### Crystals of two elements: formation energy and bulk modulus

For 17 crystals of two elements, the formation energy and bulk modulus were computed with PBE, using VASP 6.6.1. The results are given in the table.

```
crystal    structure  formation energy (eV/atom)  bulk modulus (GPa)
Fe3Pt     Cu3Au type                       -0.07               174.1
NaCd3          Fm-3m                       -0.08                30.3
SnSb7            R3m                        0.01                32.3
TiSi            Cmmm                       -0.53               130.3
VAl3          I4/mmm                       -0.29               121.0
Co3Cu     Cu3Au type                        0.12               184.8
HfC      zinc blende                       -0.37               159.1
LiZn5          P-62m                       -0.12                62.3
SiGe2           Cmcm                        0.03                66.9
InSe            Pnnm                       -0.48                17.5
CeZr3     Cu3Au type                        0.12                74.0
HgTe     zinc blende                       -0.16                34.2
PdS           P4_2/m                       -0.37               113.1
InAs        wurtzite                       -0.23                48.3
InSb7          Im-3m                        0.20                55.7
RbF      zinc blende                       -2.59                17.6
TaAl            R-3m                       -0.07               150.1
```

Knowing the bulk modulus of a crystal in this table tells you little about its formation energy. The bulk modulus is highest for Co3Cu (184.8 GPa) and lowest for InSe (17.5 GPa).